I ran r2SCAN+D3(BJ)-ATM calculations in the unnamed code for 6 crystals of space group P6/mmm, and the table gives their lattice parameter a and density of states near the Fermi level. The mean atomic mass is fixed by the formula of each crystal, so it is not an output of the calculations.

\begin{tabular}{lrrr}
\hline
crystal & mean atomic mass (u) & a (Å) & DOS within 0.2 eV of the Fermi level (states/eV per atom) \\
\hline
SrGe2 & 77.6 & 4.4192 & 0.42 \\
SrGa2 & 75.7 & 4.2997 & 0.39 \\
SrSi2 & 47.9 & 4.0729 & 0.54 \\
SrB2 & 36.4 & 3.2958 & 0.45 \\
AlB2 & 16.2 & 2.9860 & 0.11 \\
VB2 & 24.2 & 2.9786 & 0.38 \\
\hline
\end{tabular}

Where the mean atomic mass is higher, the lattice parameter a is mostly larger too. The tendency does not hold for VB2 and AlB2. With 24.2 u against 16.2 u, VB2 has the higher mean atomic mass, but its lattice parameter a, 2.9786 Å, is smaller than that of AlB2, 2.9860 Å. The largest lattice parameter a in the table belongs to SrGe2 (4.4192 Å), the smallest to VB2 (2.9786 Å).